**Calculated electron affinity, ionisation energy and minimum direct gap of films with (001) faces that contain oxygen**

For 10 films with (001) faces that contain oxygen, the electron affinity, ionisation energy and minimum direct gap were calculated with PBE, using CP2K 2026.2, and are collected in the table. The calculations were performed on structures relaxed in advance with PBEsol.

| crystal | crystal structure | film | electron affinity (eV) | ionisation energy (eV) | minimum direct gap (eV) |
|---|---|---|---|---|---|
| ZrSeO(001) | P2_13 | 8.7 Å | 3.15 | 4.61 | 1.8 |
| TaNO(001) | P2_1/c | 7.7 Å | 4.96 | 6.89 | 1.9 |
| BiVO4(001) | I4_1/a | 11.6 Å | 5.09 | 7.19 | 2.1 |
| HfO2(001) | rutile | 4.8 Å | 2.06 | 4.74 | 2.7 |
| ScNbO4(001) | P2/c | 7.6 Å | 3.74 | 6.50 | 2.8 |
| MgTi2O5(001) | Cmcm | 5.0 Å | 3.25 | 5.99 | 3.1 |
| NbAlO4(001) | C2/m | 12.3 Å | 3.62 | 6.92 | 3.4 |
| Ti2GeO6(001) | C2 | 11.9 Å | 3.65 | 7.01 | 3.4 |
| ZrGeO4(001) | I4_1/a | 7.9 Å | 3.60 | 7.49 | 3.9 |
| YNbO4(001) | P2/c | 5.3 Å | 3.17 | 7.28 | 4.1 |

In general, the ionisation energy is higher where the minimum direct gap is larger. Not all crystals follow this pattern. For MgTi2O5(001), the minimum direct gap is 3.1 eV and thus larger than the 2.1 eV of BiVO4(001), while the ionisation energy of MgTi2O5(001) (5.99 eV) is lower than that of BiVO4(001) (7.19 eV). A further exception is given by HfO2(001) and TaNO(001): the minimum direct gap of HfO2(001) is larger (2.7 eV against 1.9 eV), yet its ionisation energy is lower (4.74 eV against 6.89 eV). The highest ionisation energy in the table is found for ZrGeO4(001) (7.49 eV), the lowest for ZrSeO(001) (4.61 eV).